**Table of net spin moment per atom and band gap for crystals that contain chlorine**

We calculated the net spin moment per atom and band gap of 11 crystals that contain chlorine with HSE06 in VASP 6.6.1. The results are collected in the table below. The crystal structures were relaxed beforehand with a different method, PBE. The column with the mean atomic mass was not calculated. It is obtained from the formula of each crystal.

| crystal | structure | net moment per atom (μB) | mean atomic mass (u) | band gap (eV) |
|---|---|---|---|---|
| K3Mn2Cl7 | I4/mmm | 0.8 | 39.61 | 4.1 |
| Na2MnCl4 | Pbam | 0.7 | 34.67 | 5.1 |
| TiBrCl | P4/nmm | 0.7 | 54.41 | 3.3 |
| MnH4Cl2O2 | C2/m | 0.6 | 17.99 | 5.0 |
| MnNiCl4 | Cmmm | 0.5 | 42.57 | 2.8 |
| K2ReI4Cl2 | I4/mmm | 0.3 | 93.66 | 2.0 |
| K2ReI3Cl3 | Fmm2 | 0.3 | 83.50 | 2.2 |
| CuClF | half-Heusler | 0.3 | 39.33 | 0.0 |
| K2ReICl5 | I4mm | 0.3 | 63.17 | 2.7 |
| NiH4BrClO2 | Cm | 0.2 | 23.34 | 3.7 |
| Mn2BiCl | P-6m2 | 0.0 | 88.58 | 0.2 |

As a rule of thumb for this table, the larger the band gap, the larger the net spin moment per atom. Not every pair of crystals follows it. Compare NiH4BrClO2 and K2ReI4Cl2. NiH4BrClO2 has the larger band gap, 3.7 eV against 2.0 eV. Its net spin moment per atom, however, is smaller: 0.2 μB against 0.3 μB. The largest net spin moment per atom in the table belongs to K3Mn2Cl7 (0.8 μB), and the smallest to Mn2BiCl (0.0 μB).